Table of electron affinity and band gap for films that contain oxygen

The values below are calculated, not measured. They give the electron affinity and band gap of 11 films that contain oxygen, from PBE runs in VASP.

```
crystal	crystal structure	film	electron affinity (eV)	band gap (eV)
GeSnO4(001)	P2_1/c	7.7 Å	6.01	1.211
HfO2(100)	C2/m	6.3 Å	2.47	3.144
ScGaO3(100)	Pnma	5.4 Å	3.46	2.393
InHO2(100)	Pmn2_1	8.3 Å	4.85	1.400
TiO2(010)	Pbcn	11.2 Å	4.50	2.593
CdPdO2(110)	Pmna	7.0 Å	4.81	0.407
MgCd2O3(11-20)	P3m1	3.5 Å	3.85	1.748
YAl2GaO6(0001)	–	9 Å, Y at the surface	1.10	1.141
AlGaCu2O4(11-20)	P-3m1	5.9 Å	3.91	0.977
V2Cd2O7(110)	C2/m	5.5 Å	4.72	2.526
Cs3ClO(010)	Pnma	4.5 Å	1.07	1.129
```

Of all crystals here, HfO2(100) has the largest band gap. Its value is 3.144 eV. The smallest band gap belongs to CdPdO2(110), with 0.407 eV. The band gap does not follow the electron affinity in any clear way here. CdPdO2(110) and V2Cd2O7(110) have nearly the same electron affinity: 4.81 eV and 4.72 eV. Their band gap differs clearly, 0.407 eV against 2.526 eV.